## Crystals of space group Imm2 that contain selenium and their band gaps

For 10 crystals of space group Imm2 that contain selenium I have computed the band gaps with HSE06@PBE, using GPAW. The results are collected in the table below. Before these calculations, I relaxed the structures with a different method, r2SCAN. I have included the mean atomic mass for reference. It is taken from the formula, not computed.

```
crystal     mean atomic mass (u)  band gap (eV)
Hg2PbTe2Se                157.09            0.9
Cd2PbTe2Se                127.70            1.5
Cd3Te2Se                  111.90            1.2
Cd3Se2S                    87.87            1.5
Cd3SeS2                    80.05            1.7
MgZnCd2Se4                 78.80            1.9
ZnCd4Se2S3                 76.91            1.6
MgZn2Se3                   65.33            2.7
Zn5SeS4                    53.41            2.9
Mg4ZnSe2S3                 41.67            3.5
```

Of the crystals in the table, Mg4ZnSe2S3 has the largest band gap, 3.5 eV, and Hg2PbTe2Se the smallest, 0.9 eV. I find that mean atomic mass and band gap tend to move in opposite directions: where the mean atomic mass is higher, the band gap is usually smaller.

A counterexample: Cd2PbTe2Se (mean atomic mass 127.70 u, band gap 1.5 eV) and Cd3Te2Se (mean atomic mass 111.90 u, band gap 1.2 eV). The mean atomic mass of Cd2PbTe2Se is higher, yet its band gap is larger. The 5 crystals that contain zinc have a mean band gap of 2.5 eV, the others one of 1.4 eV.